**Table of density of states near the Fermi level and mean nearest-neighbour distance for crystals that contain tantalum**

This table gives the density of states near the Fermi level and mean nearest-neighbour distance of 21 crystals that contain tantalum. The values are results of calculations with PBE+rVV10L in VASP 6.6.1. The mean atomic mass in the table was not computed. It is fixed by the chemical formula.

| crystal | structure | DOS within 0.2 eV of the Fermi level (states/eV per atom) | mean atomic mass (u) | mean nearest-neighbour distance (Å) |
|---|---|---|---|---|
| Ba2TiTaO6 | P4/mmm | 0.235 | 59.9 | 2.185 |
| Ta2Al3Ru3 | Pmmm | 0.470 | 93.3 | 2.658 |
| TaB2 | P6/mmm | 0.336 | 67.5 | 2.006 |
| TaN | NiAs type | 0.168 | 97.5 | 2.215 |
| TaC | zinc blende | 0.359 | 96.5 | 2.089 |
| Ta3Pt5W2 | P4/mmm | 0.713 | 188.6 | 2.785 |
| Ba2ZrTaO6 | P4/mmm | 0.195 | 64.3 | 2.234 |
| Ta2Mo3 | R-3m | 0.482 | 129.9 | 2.745 |
| Ta2Nb3 | R-3m | 1.327 | 128.1 | 2.824 |
| Ta2Ni3Ru3 | Pmmm | 0.906 | 105.1 | 2.637 |
| Ta3Si | Pm-3n | 1.069 | 142.7 | 2.633 |
| TaCoNiRu | F-43m | 1.056 | 99.9 | 2.599 |
| TaCu | P4/mmm | 0.881 | 122.2 | 2.759 |
| TaS2 | P6_3/mmc | 0.751 | 81.7 | 2.478 |
| TaRu | CsCl type | 1.540 | 141.0 | 2.741 |
| TaNbN2 | Pmm2 | 0.057 | 75.5 | 2.225 |
| Ta2Co3Ru3 | Pmmm | 1.067 | 105.2 | 2.630 |
| TaAl3 | I4/mmm | 0.162 | 65.5 | 2.724 |
| TaMoN2 | Pmm2 | 0.396 | 76.2 | 2.200 |
| Ta2Ni | antifluorite | 1.245 | 140.2 | 2.569 |
| TaVN2 | Pmm2 | 0.093 | 65.0 | 2.143 |

- The density of states near the Fermi level spans a range from 0.057 states/eV per atom for TaNbN2 to 1.540 states/eV per atom for TaRu.
- On the whole, the density of states near the Fermi level is higher where the mean atomic mass is higher. This is a tendency, not a law.
- Compare Ta3Pt5W2 and Ta2Nb3. The mean atomic mass of Ta3Pt5W2 is higher, at 188.6 u against 128.1 u. Yet its density of states near the Fermi level is lower: 0.713 states/eV per atom against 1.327 states/eV per atom.

A caution is in order. Calculations like these do not establish that each crystal can be made, and some exist only on paper.